## Change in volume per atom, maximum gap near the Fermi level and maximum atomic spin moment across a set of hafnium-doped crystals that contain oxygen

Each row of the table belongs to one of 6 hafnium-doped crystals that contain oxygen and gives change in volume per atom, maximum gap near the Fermi level and maximum atomic spin moment, calculated with HSE06 in the unnamed code.

\begin{tabular}{lrrrrr}
\hline
crystal & crystal structure & defect & change in volume (\%) & max. gap near the Fermi level (eV) & max. spin moment of an atom (μB) \\
\hline
LaVO4 & P2\_1/c & Hf-doped, cell of 24 atoms & 3.439 & 2.6 & 0.77 \\
CaTa4O11 & P6\_322 & Hf-doped, cell of 32 atoms & 2.117 & 3.0 & 0.44 \\
Y3TaO7 & Cmcm & Hf-doped, cell of 44 atoms & -1.397 & 3.3 & 0.39 \\
YVO4 & I4\_1/a & Hf-doped, cell of 24 atoms & 3.045 & 3.4 & 0.35 \\
TaBiO4 & P-1 & Hf-doped, cell of 24 atoms & -0.974 & 2.9 & 0.24 \\
ScVO4 & I4\_1/amd & Hf-doped, cell of 48 atoms & 2.175 & 3.7 & 0.20 \\
\hline
\end{tabular}

A tendency is clear: where the maximum gap near the Fermi level is larger, the maximum atomic spin moment is mostly smaller. Hf-doped Y3TaO7 runs against this: its maximum gap near the Fermi level is larger than that of Hf-doped TaBiO4 (3.3 eV against 2.9 eV), yet its maximum atomic spin moment, 0.39 μB, is larger than the 0.24 μB of Hf-doped TaBiO4. Hf-doped ScVO4 shows the largest maximum gap near the Fermi level here (3.7 eV), Hf-doped LaVO4 the smallest (2.6 eV).